Surface energy and mean nearest-neighbour distance across a set of films that contain tantalum

We take 12 films that contain tantalum and compare their surface energy and mean nearest-neighbour distance, calculated with PET-OMAD-S using UPET 0.3.1.

| crystal | crystal structure | film | surface energy (J/m²) | mean nearest-neighbour distance (Å) |
|---|---|---|---|---|
| TaW2(100) | Fmmm | 8.0 Å | 3.849 | 2.650 |
| TaV4(110) | C2/m | 8.1 Å | 2.522 | 2.386 |
| TaP(110) | I4_1md | 5.9 Å | 2.580 | 2.464 |
| TaNbSb2(010) | Imm2 | 7.4 Å | 1.801 | 2.751 |
| LiTaO3(11-20) | R3c | 10.3 Å | 1.334 | 1.895 |
| HfTa3(010) | Cmmm | 9.5 Å | 2.112 | 2.818 |
| Ta3Si2Ge4(001) | C222 | 13.4 Å | 1.645 | 2.593 |
| Ta3Ga2(100) | P4/mbm | 10.2 Å | 2.775 | 2.583 |
| TaNbC(11-20) | P3m1 | 6.2 Å | 3.375 | 2.104 |
| TaPbSe2(11-20) | P-6m2 | 8.5 Å | 0.897 | 2.635 |
| TaW(010) | Cmmm | 13.8 Å | 2.967 | 2.734 |
| TaN(10-10) | NiAs type | 10.1 Å | 1.963 | 2.144 |

Knowing the mean nearest-neighbour distance here tells you little about the surface energy.